Listed below are the gap between filled and empty levels, outward shift of the neighbours and maximum shift of a host atom of 6 point defects in crystals that contain oxygen. All values were obtained from PBE calculations in Quantum ESPRESSO.

```
crystal	crystal structure	defect	gap between filled and empty levels (eV)	mean outward shift of neighbours (Å)	max. shift of a host atom (Å)
ZnGa2O4	spinel	Ga vacancy, cell of 27 atoms	0.00	0.2	0.20
ZrTiO4	I-4m2	Zr vacancy, cell of 29 atoms	0.09	0.2	0.46
GeO2	I4_1/amd	Ge vacancy, cell of 29 atoms	0.00	0.2	0.38
HfTiO4	P-42_1m	Ti-on-Hf antisite, cell of 24 atoms	2.31	-0.1	0.22
GeSn3O8	C2/m	Ge-on-Sn antisite (site 1 of 2), cell of 36 atoms	0.44	-0.1	0.14
K3NaCr2O8	P-3m1	Cr vacancy, cell of 27 atoms	1.84	-0.3	0.57
```

In general, the gap between filled and empty levels is smaller where the outward shift of the neighbours is larger. An exception is the Ti-on-Hf antisite in HfTiO4: its outward shift of the neighbours is larger than that of the Cr vacancy in K3NaCr2O8 (-0.1 Å against -0.3 Å), yet its gap between filled and empty levels is larger (2.31 eV against 1.84 eV).